# Calculated volume per atom, density and bulk modulus for crystals of three elements

The table lists the volume per atom, density and bulk modulus of 7 crystals of three elements, calculated with PBE in GPAW.

```
crystal,volume per atom (Å³),density (g/cm³),bulk modulus (GPa)
CsRbF2 (R-3m),26.085,4.08,22.72
NaLiSe (half-Heusler),22.766,2.65,28.41
LiAg3Cl4 (C2/m),20.991,4.67,38.01
SnPb3Se4 (P4/mmm),29.332,7.47,47.64
SnPbSe2 (P4/mmm),28.857,6.96,47.87
Si3Ge2Sn (Imm2),23.860,4.04,67.56
AlBN2 (P3m1),8.383,3.26,242.84
```

SnPb3Se4 has the highest density in the table (7.47 g/cm³), and NaLiSe has the lowest (2.65 g/cm³). Density and volume per atom mostly rise together here. One exception: LiAg3Cl4 has a higher density than Si3Ge2Sn (4.67 g/cm³ against 4.04 g/cm³), while its volume per atom is smaller (20.991 Å³ against 23.860 Å³). For mass in u and volume per atom in Å³, density in g/cm³ is 1.6605 times the mean atomic mass divided by the volume per atom.